# Maximum atomic spin moment and maximum gap near the Fermi level for a set of point defects in crystals that contain magnesium

Table 1 lists the maximum atomic spin moment and maximum gap near the Fermi level of 8 point defects in crystals that contain magnesium, calculated at the PBE0 level with VASP. Prior to these calculations, all structures were relaxed with r2SCAN.

```
crystal	crystal structure	defect	max. spin moment of an atom (μB)	max. gap near the Fermi level (eV)
MgO	rock salt	Ni-doped, cell of 54 atoms	1.700	6.3
MgNiO2	R-3m	O interstitial, cell of 29 atoms	1.692	5.3
Mg2TiSiO6	R3	Mg-on-Ti antisite, cell of 40 atoms	0.339	4.2
MgSiO3	R-3	Sb-doped, cell of 40 atoms	0.367	3.5
Mg2Zn3O5	Imm2	Mn-doped, cell of 30 atoms	4.479	3.2
Mg4CdSe5	R3m	Mg vacancy (site 3 of 4), cell of 29 atoms	0.305	2.3
MgTe	wurtzite	Li interstitial, cell of 37 atoms	0.033	2.2
MgZn2O3	P3m1	Ag-doped, cell of 48 atoms	0.276	1.7
```

Of all entries, Ni-doped MgO has the largest maximum gap near the Fermi level (6.3 eV) and Ag-doped MgZn2O3 the smallest (1.7 eV). A larger maximum gap near the Fermi level is, for most entries, accompanied by a larger maximum atomic spin moment. Exceptions do occur. The O interstitial in MgNiO2 has a larger maximum gap near the Fermi level than Mn-doped Mg2Zn3O5 (5.3 eV against 3.2 eV), yet its maximum atomic spin moment is smaller (1.692 μB against 4.479 μB).